# Density, formation energy and maximum zone-centre phonon frequency without LO shift of crystals of space group C222

Here we look at 12 crystals of space group C222. For each one, the density, formation energy and maximum zone-centre phonon frequency without LO shift were calculated with PET-MAD-S 1.6, using UPET.

```
crystal	density (g/cm³)	formation energy (eV/atom)	max. phonon at Γ, no LO shift (cm⁻¹)
V2H	5.9	-0.1757	1479
Sr2YTaF12	5.0	-4.0664	635
Ba2YTaF12	5.2	-4.0752	627
Ti2VWSi8	5.8	-0.4392	450
Zr2HfGeS8	4.1	-1.2642	426
Al8Cu2PtRu	5.8	-0.3968	353
In3AsP2	5.0	-0.3737	316
Ge2BiSb3S8	4.9	-0.1759	273
SiGePb2	8.5	0.4708	209
Ge2BiSb3Se8	6.0	-0.1469	177
Ge2BiSb3Te8	6.4	-0.0043	152
CuPdSn8	7.7	-0.0042	150
```

Of the crystals in the table, SiGePb2 has the highest density, at 8.5 g/cm³, and Zr2HfGeS8 has the lowest, at 4.1 g/cm³. In most cases, a crystal whose formation energy is higher also has a higher density. Not every pair follows this. The density of Ge2BiSb3S8 (4.9 g/cm³) is lower than that of Ba2YTaF12 (5.2 g/cm³), even though Ge2BiSb3S8 has a higher formation energy, -0.1759 eV/atom against -4.0752 eV/atom. Look at Ge2BiSb3S8 4.9 g/cm³, Ge2BiSb3Se8 6.0 g/cm³, Ge2BiSb3Te8 6.4 g/cm³. Here one element is replaced by the next one down its group each time, and the density goes up with every step. These results do not show whether each crystal can be made in practice, and some of them are known only on paper.